This data set contains 10 films with (110) faces. For each, CP2K with PBE provides the calculated density of states near the Fermi level, mean nearest-neighbour distance and work function.

```
crystal           crystal structure                     film  DOS within 0.2 eV of the Fermi level (states/eV per atom)  mean nearest-neighbour distance (Å)  work function (eV)
Zr4CuAgPt2(110)                   –   9 Å, Ag at the surface                                                        0.9                               2.8117                3.79
WSiGe(110)                        –   9 Å, Ge at the surface                                                        0.6                               2.5600                4.43
HfNbCN(110)                  P4/mmm                    4.5 Å                                                        0.4                               2.1543                2.93
TaNbMo2(110)                Heusler                    6.8 Å                                                        1.2                               2.7577                4.60
ScAg(110)                 CsCl type                    7.2 Å                                                        1.2                               2.9044                3.46
AgMo(110)                         –   9 Å, Ag at the surface                                                        0.6                               2.6819                4.56
TiMo(110)                         –   9 Å, Ti at the surface                                                        1.8                               2.6978                4.67
W2Si2GeSn(110)                    –   9 Å, Sn at the surface                                                        0.7                               2.6241                4.40
Pt2W5Si5Ge3(110)                  –  12 Å, Pt at the surface                                                        0.5                               2.6068                5.13
Mo(110)                         bcc                    6.7 Å                                                        1.0                               2.6771                4.16
```

The table's largest work function belongs to Pt2W5Si5Ge3(110) (5.13 eV), its smallest to HfNbCN(110) (2.93 eV). The density of states near the Fermi level varies without any clear dependence on the work function. With work functions of 4.60 eV and 4.67 eV, TaNbMo2(110) and TiMo(110) are almost alike in this respect. Their densities of states near the Fermi level, 1.2 states/eV per atom and 1.8 states/eV per atom, are not.